The table below lists the mean nearest-neighbour distance, band gap and density of 12 crystals that contain calcium, calculated with r2SCAN in VASP.

\begin{tabular}{lrrrr}
\hline
crystal & structure & mean nearest-neighbour distance (Å) & band gap (eV) & density (g/cm³) \\
\hline
Ca4AlBi & P4mm & 3.22 & 0.00 & 3.307 \\
SrCaS2 & P4/mmm & 2.94 & 2.85 & 3.117 \\
Ca3ZnSe4 & Pm-3m & 2.91 & 0.00 & 4.220 \\
SrCaSn2Se6 & P4/mmm & 2.83 & 0.00 & 4.782 \\
Na3CaYSe4 & P-43m & 2.81 & 3.09 & 3.089 \\
Ca2LaSiP & P4mm & 2.80 & 0.16 & 2.792 \\
Ba3Ca3InBiO2 & P-4m2 & 2.74 & 0.00 & 5.248 \\
Ba3Ca3GaBiO2 & P-4m2 & 2.71 & 0.00 & 5.158 \\
Ca3LaGe8 & P-4m2 & 2.67 & 0.00 & 4.907 \\
CaNbO3 & R-3c & 2.10 & 0.00 & 4.851 \\
CaTi2PbO6 & I-42m & 2.08 & 2.21 & 6.198 \\
Ca3HfTi2O9 & P-3m1 & 2.07 & 2.77 & 4.891 \\
\hline
\end{tabular}

An inverse relation between mean nearest-neighbour distance and density is apparent. Crystals whose mean nearest-neighbour distance is larger generally have a lower density, though not in every case. One departure from the trend concerns Ca4AlBi and Ca2LaSiP. With 3.22 Å against 2.80 Å, Ca4AlBi has the larger mean nearest-neighbour distance, but its density (3.307 g/cm³) is higher than that of Ca2LaSiP (2.792 g/cm³). With a mean nearest-neighbour distance of 3.22 Å, Ca4AlBi stands at the top of the set. Ca3HfTi2O9 stands at the bottom, with 2.07 Å.